Calculated work function and density of states near the Fermi level of films with (11-20) faces

The table lists the work function and density of states near the Fermi level of 8 films with (11-20) faces, calculated with LDA in Quantum ESPRESSO 7.5. Crystal structures were taken from earlier r2SCAN relaxations.

| crystal | crystal structure | film | work function (eV) | DOS within 0.2 eV of the Fermi level (states/eV per atom) |
|---|---|---|---|---|
| Si5C3(11-20) | P3m1 | 7.9 Å | 5.0 | 0.222 |
| Ca2N(11-20) | R-3m | 8.9 Å | 2.5 | 0.352 |
| TaN(11-20) | WC type | 13.2 Å | 4.7 | 0.380 |
| HfB2(11-20) | P6/mmm | 10.9 Å | 4.7 | 0.432 |
| PdTe(11-20) | NiAs type | 12.5 Å | 5.0 | 0.483 |
| BaAlSi(11-20) | P-6m2 | 10.7 Å | 3.3 | 0.642 |
| TiSe(11-20) | NiAs type | 10.1 Å | 4.2 | 0.898 |
| FePdTe2(11-20) | P-3m1 | 8.0 Å | 4.9 | 1.435 |

The values of density of states near the Fermi level scatter without a clear dependence on work function. Of all entries, FePdTe2(11-20) has the highest density of states near the Fermi level, at 1.435 states/eV per atom, and Si5C3(11-20) the lowest density of states near the Fermi level, at 0.222 states/eV per atom.